### Maximum shift of a host atom and outward shift of the neighbours of point defects in crystals that contain strontium, calculated values

Using VASP at the PBE level, I obtained the maximum shift of a host atom and outward shift of the neighbours of 8 point defects in crystals that contain strontium, as listed below.

| crystal | crystal structure | defect | max. shift of a host atom (Å) | mean outward shift of neighbours (Å) |
|---|---|---|---|---|
| SrBe3O4 | P-62c | O vacancy (5-fold site), cell of 47 atoms | 0.053 | 0.02 |
| Sr2H3I | P-3m1 | H vacancy (12-fold site), cell of 23 atoms | 0.059 | −0.01 |
| SrCa3Pb12 | Im-3m | Pb vacancy, cell of 31 atoms | 0.083 | −0.04 |
| Ba2SrTi3O9 | Pmm2 | Ba vacancy, cell of 29 atoms | 0.133 | 0.03 |
| Sr2CaO3 | P-3m1 | Ca vacancy, −2.4% biaxial strain in the (0001) plane, cell of 23 atoms | 0.193 | 0.19 |
| SrMg2Sb2 | P-3m1 | Sb-on-Mg antisite, cell of 30 atoms | 0.206 | 0.19 |
| BaSrCd4As4 | P-3m1 | Ba-on-Cd antisite (site 1 of 2), cell of 30 atoms | 0.250 | 0.22 |
| Sr2ZrSnO6 | I4/m | Sr-on-Zr antisite, cell of 40 atoms | 0.318 | 0.21 |

Among these crystals, the outward shift of the neighbours of the Ba-on-Cd antisite in BaSrCd4As4 is largest, at 0.22 Å, while that of the Pb vacancy in SrCa3Pb12 is smallest, at −0.04 Å. Crystals with a larger maximum shift of a host atom mostly have a larger outward shift of the neighbours as well. Not every pair follows this. For the Pb vacancy in SrCa3Pb12 the maximum shift of a host atom is 0.083 Å and for the O vacancy in SrBe3O4 it is 0.053 Å, so the Pb vacancy in SrCa3Pb12 has the larger maximum shift of a host atom, yet the outward shift of the neighbours of the Pb vacancy in SrCa3Pb12, −0.04 Å, is smaller than that of the O vacancy in SrBe3O4, 0.02 Å.